## Minimum direct gap, electron affinity and ionisation energy of films with (001) faces from calculation

Listed below are 6 films with (001) faces with their minimum direct gap, electron affinity and ionisation energy, all calculated with SCAN in VASP 6.6.1. Before the calculations, each structure was relaxed with PBEsol.

\begin{tabular}{lrrrrr}
\hline
crystal & crystal structure & film & minimum direct gap (eV) & electron affinity (eV) & ionisation energy (eV) \\
\hline
KF(001) & rock salt & 21.2 Å & 6.1 & 0.32 & 6.398 \\
ZrO2(001) & I4\_1/amd & 5.3 Å & 4.3 & 2.04 & 6.159 \\
PbTe(001) & rock salt & 9.7 Å & 0.9 & 3.72 & 4.570 \\
PtP2(001) & Pa-3 & 5.7 Å & 0.6 & 4.98 & 5.615 \\
TiO2(001) & – & 14 Å, O at the surface & 3.2 & 3.83 & 6.904 \\
KI(001) & rock salt & 10.5 Å & 4.7 & 1.24 & 5.946 \\
\hline
\end{tabular}

Electron affinity and minimum direct gap tend to move in opposite directions here: where the electron affinity is larger, the minimum direct gap is usually smaller. TiO2(001) and PbTe(001) run against this tendency: TiO2(001) has the larger electron affinity of the two (3.83 eV against 3.72 eV), yet its minimum direct gap is larger (3.2 eV against 0.9 eV). At 4.98 eV, the electron affinity of PtP2(001) is the largest listed. KF(001) sits at the other end with 0.32 eV.